Calculated values of the maximum zone-centre phonon frequency without LO shift, mean nearest-neighbour distance and minimum optical phonon frequency for 13 crystals of space group C2/m are collected in the table. The calculations used SevenNet-l3i5+D3(BJ) in SevenNet 0.13.0. Only the formula is needed for the mean atomic mass, so it does not depend on the calculations.

```
crystal      max. phonon at Γ, no LO shift (cm⁻¹)  mean nearest-neighbour distance (Å)  min. optical phonon at Γ (cm⁻¹)  mean atomic mass (u)
AlInCu2O4                                     718                                 1.90                            103.5                 41.61
SiBr3                                         537                                 2.22                             20.5                 66.95
As2Se3                                        236                                 2.53                             55.0                 77.35
MgCdCl4                                       287                                 2.54                             68.3                 46.42
ZrHf2S6                                       339                                 2.54                             53.0                 71.17
WMoTeSe3                                      320                                 2.56                             16.6                107.38
Na3Ag2Cl5                                     199                                 2.77                             44.4                 46.20
SiI3                                          514                                 2.43                             20.4                102.20
Zn3Bi2S2Cl8                                   371                                 2.56                            −50.5                 64.12
As2Te3                                        184                                 2.75                             35.3                106.53
SiCl3                                         570                                 2.05                             24.7                 33.61
Ga3SeS2                                       321                                 2.36                             52.5                 58.71
As2S3                                         360                                 2.35                             62.4                 49.20
```

The mean nearest-neighbour distance ranges from 1.90 Å for AlInCu2O4 to 2.77 Å for Na3Ag2Cl5. On the whole, the mean nearest-neighbour distance is smaller where the maximum zone-centre phonon frequency without LO shift is higher. The tendency does not hold for Zn3Bi2S2Cl8 and As2Se3: Zn3Bi2S2Cl8 has the higher maximum zone-centre phonon frequency without LO shift, 371 cm⁻¹ against 236 cm⁻¹, but a larger mean nearest-neighbour distance, 2.56 Å against 2.53 Å. For SiCl3 2.05 Å, SiBr3 2.22 Å, SiI3 2.43 Å, where a single element moves down its group, the mean nearest-neighbour distance rises every time.

When reading the phonon frequencies below, treat any negative value as an imaginary frequency. Such a frequency shows that the structure is not stable in this form.